# Calculated formation energy, density and band gap for crystals of space group Imm2 that contain oxygen

Calculations with PBE in VASP provide the formation energy, density and band gap of the 10 crystals of space group Imm2 that contain oxygen compiled below. The mean atomic mass requires no calculation, since it is fixed by the chemical formula.

```
crystal       formation energy (eV/atom)  density (g/cm³)  band gap (eV)  mean atomic mass (u)
La2Tl2Sb2O                       -1.1313             7.70            0.0                 135.2
Cs2La2Sb2O                       -1.0711             5.30            0.0                 114.7
Zn6SiGeO2                        -0.2233             5.62            0.0                  52.5
ScTa2GaO8                        -2.7769             7.14            2.4                  50.4
MgCd2O3                          -1.5403             5.39            0.5                  49.5
BaHfAl2O6                        -2.9253             6.87            3.9                  46.6
LiNbSO                           -1.6032             3.88            0.0                  37.0
KNaLa2Ti4O12                     -3.0645             4.95            2.1                  36.2
NaLaTi2O6                        -3.0485             4.98            2.1                  35.4
Ca3ZnO4                          -2.4709             3.32            2.1                  31.2
```

In most cases, the band gap is smaller where the formation energy is higher. ScTa2GaO8 and KNaLa2Ti4O12 depart from this tendency. ScTa2GaO8 has the higher formation energy (-2.7769 eV/atom against -3.0645 eV/atom), yet its band gap (2.4 eV) is larger than that of KNaLa2Ti4O12 (2.1 eV). With -0.2233 eV/atom, Zn6SiGeO2 shows the highest formation energy of the crystals listed, whereas KNaLa2Ti4O12 shows the lowest formation energy, -3.0645 eV/atom.